### Results for crystals of space group Imm2 that contain boron: density, mean nearest-neighbour distance and band gap

The table lists density, mean nearest-neighbour distance and band gap for 6 crystals of space group Imm2 that contain boron, calculated with PBE in Quantum ESPRESSO 7.5. The mean atomic mass is not a result of the calculations, but follows directly from the chemical formula.

```
crystal,density (g/cm³),mean atomic mass (u),mean nearest-neighbour distance (Å),band gap (eV)
Al2B3PN4,3.2,17.3,1.76,0.97
B3SbP2,4.4,36.0,2.01,0.59
Al2BAs2P,3.6,40.9,2.20,0.56
Sc4In2BN7,5.3,37.0,2.09,0.44
Fe3CoB4,7.0,33.7,1.96,0.00
AlIn4B3Sb4As4,5.4,81.6,2.38,0.00
```

On the whole, density and band gap move in opposite directions here: where the density is higher, the band gap is mostly smaller. The tendency does not hold for B3SbP2 and Al2BAs2P. Although the density of B3SbP2 is higher (4.4 g/cm³ compared with 3.6 g/cm³), its band gap of 0.59 eV is larger than the 0.56 eV of Al2BAs2P. For Sc4In2BN7 and AlIn4B3Sb4As4, the density is nearly equal (5.3 g/cm³ against 5.4 g/cm³), whereas the band gap differs markedly (0.44 eV against 0.00 eV).